Here are 20 crystals of space group Cm with their band gap and shear modulus, calculated with PBEsol using the unnamed code. As usual for PBEsol, expect these band gaps to be smaller than measured ones.

| crystal | band gap (eV) | shear modulus (GPa) |
|---|---|---|
| B6AsN5 | 0.302 | 263.3 |
| Ti3NbCN3 | 0.000 | 196.0 |
| Sc3AlGaInN6 | 1.262 | 128.1 |
| Ti3SeS2 | 0.000 | 103.2 |
| AlGa3P2N2 | 0.263 | 67.2 |
| TaAg3Pt | 0.000 | 61.7 |
| LuAl2GaO6 | 3.140 | 46.3 |
| Ga3BAs3N | 0.000 | 45.5 |
| Al3AsP2 | 1.336 | 43.6 |
| AlIn2BP4 | 0.195 | 41.5 |
| Al2Ga2SbAs2P | 0.516 | 39.0 |
| AlGa4InAs6 | 0.459 | 38.9 |
| HfTiPb2N4 | 1.959 | 35.8 |
| AlGa2In3As3P3 | 0.203 | 35.1 |
| ZnBe2CdTe4 | 1.756 | 26.6 |
| Cu4SiGeTe6 | 0.000 | 24.2 |
| GeSn2Te3Se | 0.000 | 14.7 |
| In3Sn | 0.000 | 12.2 |
| Mg4Te3S | 1.824 | 12.1 |
| Cs2LiGaHF5 | 5.660 | 10.2 |

Between the shear modulus and the band gap there is no clear connection in these results.